The lattice parameter a and density of crystals of the CsCl type

Calculations with HSE06, run in VASP, supply the lattice parameter a and density of the 6 crystals of the CsCl type in the table. We derive the mean atomic mass from the formula rather than from the calculations.

```
crystal  mean atomic mass (u)  a (Å)  density (g/cm³)
CoSi                    43.51  2.763              6.9
SrO                     51.81  3.108              5.7
CaSe                    59.52  3.637              4.1
SrSe                    83.30  3.801              5.0
BaSe                   108.15  3.967              5.8
AgAu                   152.42  3.287             14.3
```

The lattice parameter a ranges from 2.763 Å for CoSi to 3.967 Å for BaSe. The lattice parameter a and the mean atomic mass mostly rise together in this table. One exception involves SrSe and AgAu. Although SrSe has the larger lattice parameter a, with 3.801 Å against 3.287 Å, its mean atomic mass of 83.30 u is lower than that of AgAu, 152.42 u. A mean lattice parameter a of 3.802 Å characterizes the 3 crystals that contain selenium, while the remaining crystals average 3.053 Å. The lattice parameter a climbs step by step as one element descends its group: CaSe 3.637 Å, SrSe 3.801 Å, BaSe 3.967 Å.